For 9 nitrogen-doped crystals that contain oxygen, the table gives substitution energy, change in volume per atom and distance to the site's neighbours. The values come from PBE calculations that I run in Quantum ESPRESSO.

```
crystal     crystal structure                     defect  substitution energy (eV)  change in volume (%)  mean distance to neighbours (Å)
Ba2ZrTiO6                P4mm  N-doped, cell of 40 atoms                       5.6                 0.720                           2.1610
LaHO                   P4/nmm  N-doped, cell of 24 atoms                       5.5                 0.663                           2.4676
Ta2O5                    Cmmm  N-doped, cell of 28 atoms                       4.6                 0.569                           1.9519
WO3                 ReO3 type  N-doped, cell of 32 atoms                       4.7                 0.598                           1.9298
Li2PdP2O7                Imma  N-doped, cell of 24 atoms                       4.1                -2.695                           1.6033
Ba2LaCu3O7               Pmmm  N-doped, cell of 26 atoms                       4.2                 0.043                           1.9020
ZrHfO4                  P-4m2  N-doped, cell of 24 atoms                       5.5                 0.723                           2.0974
Sr2HfTiO6                I4/m  N-doped, cell of 40 atoms                       5.3                 0.575                           2.0769
BaTiO3                   Amm2  N-doped, cell of 30 atoms                       5.0                 1.343                           2.0331
```

Of all the crystals here, N-doped Ba2ZrTiO6 comes out with the highest substitution energy (5.6 eV), while N-doped Li2PdP2O7 has the lowest (4.1 eV). The substitution energy and the distance to the site's neighbours mostly go together. A higher substitution energy usually comes with a larger distance to the site's neighbours. N-doped Ba2ZrTiO6 and N-doped LaHO go against this: N-doped Ba2ZrTiO6 has the higher substitution energy (5.6 eV against 5.5 eV), yet its distance to the site's neighbours is smaller, 2.1610 Å against 2.4676 Å. Averaged over the crystals that contain titanium, 3 in all, the substitution energy is 5.3 eV. For the rest it is 4.8 eV.

The defect energies are for neutral defects, with atoms exchanged with the pure elements.